**Crystals that contain rubidium: band gap and effective electron mass**

Calculated values of band gap and effective electron mass for 6 crystals that contain rubidium follow. Method: PBEsol. Program: SIESTA. The crystal structures were relaxed beforehand with PBE. The mean atomic mass is taken from the formula, not from any calculation.

| crystal | structure | mean atomic mass (u) | band gap (eV) | electron mass (mₑ) |
|---|---|---|---|---|
| RbLaZrHfO6 | Cm | 59.01 | 3.082 | 0.723 |
| RbLaZrHfO6 | Amm2 | 59.01 | 3.072 | 0.707 |
| RbLaHf2O6 | Amm2 | 67.74 | 3.343 | 0.649 |
| CsRbP2H4O8 | Pm | 25.77 | 4.935 | 0.488 |
| RbMgF3 | cubic perovskite | 33.35 | 6.719 | 0.462 |
| RbLuSO | R3m | 77.12 | 1.893 | 0.343 |

The band gap mostly falls as the mean atomic mass rises, being smaller in crystals whose mean atomic mass is higher. The tendency fails for RbLaHf2O6 compared with RbLaZrHfO6 (Amm2): mean atomic mass 67.74 u against 59.01 u, yet band gap 3.343 eV against 3.072 eV, so its band gap is larger despite its higher mean atomic mass.